For 18 crystals that contain germanium, the minimum direct gaps were calculated with rVV10 using VASP 6.6.1, and the results are collected in the table below. Each crystal structure was first relaxed with PBE, and the calculations were then performed on the relaxed structures. No calculation was needed for the mean atomic mass, which is obtained from the formula.

| crystal | mean atomic mass (u) | minimum direct gap (eV) |
|---|---|---|
| Sc2GeTe3Se (Imm2) | 89 | 0.4 |
| Sc2GeTe2Se2 (Imm2) | 82 | 0.4 |
| Ge3PbSe2S2 (Imm2) | 81 | 0.5 |
| Sr6SiGeO2 (Pmma) | 66 | 0.2 |
| SiGe3 (Cm) | 61 | 0.2 |
| Ge2Sb2S5 (Cm) | 61 | 0.5 |
| SiGe2 (C2/m) | 58 | 0.5 |
| SiGe (Pmm2) | 50 | 0.7 |
| ZnCdGe2O4 (Cm) | 48 | 1.4 |
| GeC (P6_3mc) | 42 | 3.0 |
| Si7Ge3 (R3m) | 41 | 0.8 |
| GePbB2O6 (R-3) | 40 | 4.0 |
| NaGeN (P6_3mc) | 37 | 1.7 |
| HfSi2GeO8 (I-4m2) | 36 | 1.2 |
| GeO2 (rutile) | 35 | 1.1 |
| GeO2 (P6_222) | 35 | 2.7 |
| GeO2 (C222_1) | 35 | 2.9 |
| GeO2 (P4_12_12) | 35 | 2.9 |

On the whole, the minimum direct gap is smaller where the mean atomic mass is higher. The trend does not hold everywhere. Compare GeC and GeO2 (rutile), with a mean atomic mass of 42 u and 35 u respectively. Although GeC has the higher mean atomic mass, its minimum direct gap of 3.0 eV is larger than the 1.1 eV found for GeO2 (rutile). Of the crystals in the table, 6 contain silicon. Their mean minimum direct gap is 0.6 eV, whereas that of the rest is 1.8 eV.